Calculated gap between filled and empty levels and maximum atomic spin moment for point defects in crystals that contain nitrogen

The table lists 9 point defects in crystals that contain nitrogen together with their gap between filled and empty levels and maximum atomic spin moment, as calculated with HSE06 in VASP. For the geometry, we relied on structures relaxed earlier with r2SCAN.

```
crystal	crystal structure	defect	gap between filled and empty levels (eV)	max. spin moment of an atom (μB)
Ga3In2N5	R3m	N vacancy (site 2 of 5), cell of 29 atoms	0.00	0.078
CuCSN	R3m	6.25% Cd	1.08	0.302
Ti2N2O	Cmc2_1	P-doped, cell of 30 atoms	1.59	0.337
BN	wurtzite	Se-doped, cell of 48 atoms	0.00	0.355
Si3N4	P6_3/m	Zn-doped, cell of 28 atoms	0.09	0.510
AlN	wurtzite	close pair of Na dopants, cell of 48 atoms	0.25	0.546
GaN	wurtzite	Ti-doped, cell of 48 atoms	0.93	0.860
InN	wurtzite	Co-doped, cell of 36 atoms	0.75	2.942
Ge2SnN4	Cc	25% Fe	0.00	3.886
```

As far as this table goes, the gap between filled and empty levels and the maximum atomic spin moment look unrelated.